## Crystals that contain oxygen: density and band gap

The density and band gap in the following table were computed in VASP 6.6.1 with SCAN+rVV10, for 11 crystals that contain oxygen. The mean atomic mass in the table is not a result of the calculations. It follows directly from the formula.

| crystal | structure | mean atomic mass (u) | density (g/cm³) | band gap (eV) |
|---|---|---|---|---|
| Ba4CaO5 | I4/m | 66.94 | 5.70 | 2.475 |
| AlGaO3 | Cmc2_1 | 28.94 | 4.95 | 3.693 |
| ZrO2 | I4_1/amd | 41.07 | 4.78 | 4.483 |
| ScTaPb2O6 | Pmm2 | 73.63 | 8.97 | 2.803 |
| ZrTiO4 | I-4m2 | 33.85 | 4.39 | 2.640 |
| NiO2 | CdI2 type | 30.23 | 5.16 | 1.426 |
| PbO2 | Pbcn | 79.73 | 9.74 | 0.000 |
| HfPbO4 | I4_1md | 74.95 | 9.52 | 1.174 |
| TiO2 | I4_1/amd | 26.62 | 3.89 | 2.522 |
| AgO | P4_2/mmc | 61.93 | 7.22 | 0.000 |
| BiVO4 | I4_1/amd | 53.99 | 6.30 | 2.801 |

As a rule, a higher density goes with a higher mean atomic mass in this table, with some exceptions. Compare AlGaO3 and ZrTiO4: the density is higher for AlGaO3 (4.95 g/cm³, against 4.39 g/cm³), but the mean atomic mass is lower (28.94 u, against 33.85 u). It might seem that ZrTiO4, with the heavier atoms, should be denser than AlGaO3. It is less dense, though, because its atoms take up more room, at 12.803 Å³ per atom compared with 9.706 Å³. On average, the density is 9.41 g/cm³ for the 3 crystals that contain lead and 5.30 g/cm³ for the remaining ones.